# Crystals that contain lanthanum, calculated density and maximum zone-centre phonon frequency without LO shift

For 10 crystals that contain lanthanum, density and maximum zone-centre phonon frequency without LO shift were calculated with MACE-MPA-0 using MACE. The results are listed below.

```
crystal,density (g/cm³),"max. phonon at Γ, no LO shift (cm⁻¹)"
LaMg2SbO6 (R-3),5.1,676.5
La2NbCoS6 (P4/mmm),5.1,393.3
LaTiAl2O6 (I-42m),5.4,765.8
NaLaPb2O6 (I-42m),7.5,635.0
LaGd3S6 (P3m1),5.3,273.2
LaScAl2O6 (P4/mmm),5.3,851.7
LaHfNO2 (Pmma),8.6,901.9
KLaV2O6 (P4/mmm),5.2,439.9
LaYN2 (P4/mmm),6.3,348.6
LaCo2SiGe (I4mm),7.1,335.7
```

With almost equal density (5.4 g/cm³, 5.3 g/cm³), LaTiAl2O6 and LaGd3S6 still differ in maximum zone-centre phonon frequency without LO shift, at 765.8 cm⁻¹ and 273.2 cm⁻¹. In this table, density and maximum zone-centre phonon frequency without LO shift show no clear relation. The calculations do not establish that all listed crystals can be made. Some exist only on paper.